The following table summarises ionisation energy, band gap and electron affinity for 9 films with (11-20) faces. The values were computed in GPAW at the PW91 level. The geometries were taken from an earlier relaxation with PBEsol.

| crystal | crystal structure | film | ionisation energy (eV) | band gap (eV) | electron affinity (eV) |
|---|---|---|---|---|---|
| InN(11-20) | wurtzite | 5.3 Å | 5.242 | 0.412 | 4.830 |
| GeTe(11-20) | R3m | 4.2 Å | 4.469 | 0.413 | 4.056 |
| TiSiC2(11-20) | P3m1 | 4.9 Å | 4.279 | 0.439 | 3.840 |
| Si2GeC(11-20) | R3m | 3.5 Å | 4.919 | 0.850 | 4.069 |
| Ga2InAs2P(11-20) | P3m1 | 8.1 Å | 5.117 | 1.146 | 3.971 |
| ZnCdHgSe3(11-20) | P3m1 | 4.2 Å | 5.657 | 1.725 | 3.932 |
| Zn2SeS(11-20) | R3m | 7.8 Å | 5.907 | 2.212 | 3.695 |
| BaCaF4(11-20) | R-3m | 6.2 Å | 6.300 | 5.243 | 1.057 |
| BeO(11-20) | wurtzite | 13.5 Å | 7.387 | 6.031 | 1.356 |

A general tendency is seen: as the band gap becomes larger, the ionisation energy mostly becomes higher too. The tendency does not hold for TiSiC2(11-20) compared with InN(11-20). With band gap values of 0.439 eV and 0.412 eV, their ionisation energies are 4.279 eV and 5.242 eV, so the ionisation energy of TiSiC2(11-20) is lower.